# Crystals of two elements: mean nearest-neighbour distance and density

The following 13 crystals of two elements were calculated with MACE-MPA-0 in MACE 0.3.16, and the table reports their mean nearest-neighbour distance and density. The mean atomic mass is not a calculated result but follows directly from the chemical formula.

```
crystal  structure  mean atomic mass (u)  mean nearest-neighbour distance (Å)  density (g/cm³)
SnBi5        P-62m                 193.9                                 3.44           10.319
AgBr     rock salt                  93.9                                 2.93            6.224
TiIn        P4/mmm                  81.3                                 2.98            7.082
Cu2Rh       I4/mmm                  76.7                                 2.58            9.889
Si3Sn2        R-3m                  64.3                                 2.52            4.114
Ti3Ni5        Amm2                  54.6                                 2.49            7.191
SiGe          Pmna                  50.4                                 2.39            3.848
BeSe     rock salt                  44.0                                 2.43            5.089
ZnO         P6_3mc                  40.7                                 2.00            5.439
Al5Ag         C2/m                  40.5                                 2.83            4.048
VN           P-62m                  32.5                                 1.91            5.819
LiS       P6_3/mmc                  19.5                                 2.37            1.970
TiBe12      I4/mmm                  12.0                                 2.16            2.332
```

Taken as a whole, the entries with a larger mean nearest-neighbour distance also show a higher mean atomic mass in most cases. Al5Ag and Ti3Ni5 run counter to this tendency. Al5Ag has the larger mean nearest-neighbour distance of the two, 2.83 Å against 2.49 Å, but a lower mean atomic mass, 40.5 u against 54.6 u. A second departure is seen for LiS relative to ZnO: the mean nearest-neighbour distance of LiS is larger, 2.37 Å versus 2.00 Å, whereas its mean atomic mass is lower, 19.5 u versus 40.7 u. The largest mean nearest-neighbour distance in the table belongs to SnBi5 (3.44 Å), and the smallest to VN (1.91 Å).